I used CP2K with LDA to calculate the ionisation energy, surface energy and band gap of 8 films with (11-20) faces, and the table lists the results.

```
crystal,crystal structure,film,ionisation energy (eV),surface energy (J/m²),band gap (eV)
AgBr(11-20),wurtzite,4.4 Å,6.08,0.2,2.0
CdZnS2(11-20),P3m1,5.9 Å,6.19,0.5,2.2
YSc2AlN4(11-20),R3m,7.9 Å,3.48,2.7,0.5
AlN(11-20),wurtzite,9.3 Å,6.04,2.6,3.2
In2AsP(11-20),P3m1,6.3 Å,5.48,0.7,1.0
Ca2IN(11-20),R-3m,5.6 Å,3.37,0.9,0.6
NaBiS2(11-20),R-3m,4.0 Å,4.93,0.4,2.1
NaYAsBr(11-20),R3m,8.2 Å,4.42,0.8,1.5
```

Where one crystal has a higher ionisation energy than another, its band gap is in most cases larger too. The tendency does not hold for AgBr(11-20) and AlN(11-20). The ionisation energy is 6.08 eV for AgBr(11-20) and 6.04 eV for AlN(11-20), so it is higher for AgBr(11-20), whereas the band gap of AgBr(11-20) (2.0 eV) is smaller than that of AlN(11-20) (3.2 eV). Although the ionisation energy is almost equal for AgBr(11-20) (6.08 eV) and AlN(11-20) (6.04 eV), the band gap is 2.0 eV for AgBr(11-20) and 3.2 eV for AlN(11-20).